Crystals that contain carbon: minimum direct gaps

This table lists the minimum direct gaps of 7 crystals that contain carbon. The values were calculated with B3PW91 in VASP 6.6.1. A relaxation with HSE06+D3 was done first. The calculations here use the resulting structures. The mean atomic mass follows from the formula alone. No calculation was needed for it.

| crystal | minimum direct gap (eV) | mean atomic mass (u) |
|---|---|---|
| H4CSN2 (Pmc2_1) | 4.98 | 9.51 |
| H4SeCN2 (Pmc2_1) | 4.41 | 15.38 |
| H4CSN2 (Pnma) | 4.99 | 9.51 |
| C4S3Cl4 (P-1) | 3.66 | 26.00 |
| H4CN2O (Pnma) | 7.32 | 7.51 |
| CS2 (Cmce) | 4.52 | 25.38 |
| TeH4CN2 (Pnma) | 4.05 | 21.46 |

The minimum direct gap and the mean atomic mass seem to move in opposite directions. There may be exceptions to this. One exception can be seen when CS2 is compared with H4SeCN2. CS2 has the larger minimum direct gap, 4.52 eV against 4.41 eV. But its mean atomic mass is higher, 25.38 u against 15.38 u.